Computed electron affinity, ionisation energy and band gap for films with (001) faces

We calculated the electron affinity, ionisation energy and band gap of 9 films with (001) faces with LDA, using CP2K, and collect the results here. Structure relaxation had been done separately, with PBEsol.

```
crystal          crystal structure             film  electron affinity (eV)  ionisation energy (eV)  band gap (eV)
K2MnF4(001)                 I4/mmm           19.7 Å                     1.3                    2.37           1.03
Rb2CaH4(001)                I4/mmm            7.3 Å                     1.5                    4.23           2.70
Ge(001)                   P4_32_12  8.8 Å, H-capped                     3.4                    4.78           1.39
Na3AsS4(001)                 I-43m           17.5 Å                     4.5                    5.93           1.41
RbCl(001)                rock salt           16.3 Å                     1.7                    6.22           4.53
PbSO3(001)                    Pnma           10.2 Å                     3.0                    6.23           3.23
SiGeN2O(001)                  P2_1           14.4 Å                     4.0                    6.84           2.81
Al2Ga2SiO8(001)               C2/m           14.9 Å                     5.3                    7.01           1.70
SiGeO4(001)                   P2_1           21.1 Å                     5.7                    8.19           2.54
```

As a rule, the ionisation energy is higher where the electron affinity is larger, with some exceptions. The trend does not hold for Ge(001) and RbCl(001). With 3.4 eV against 1.7 eV, Ge(001) has the larger electron affinity, and still its ionisation energy, at 4.78 eV, is lower than that of RbCl(001), at 6.22 eV. The ionisation energy spans from 2.37 eV for K2MnF4(001) to 8.19 eV for SiGeO4(001).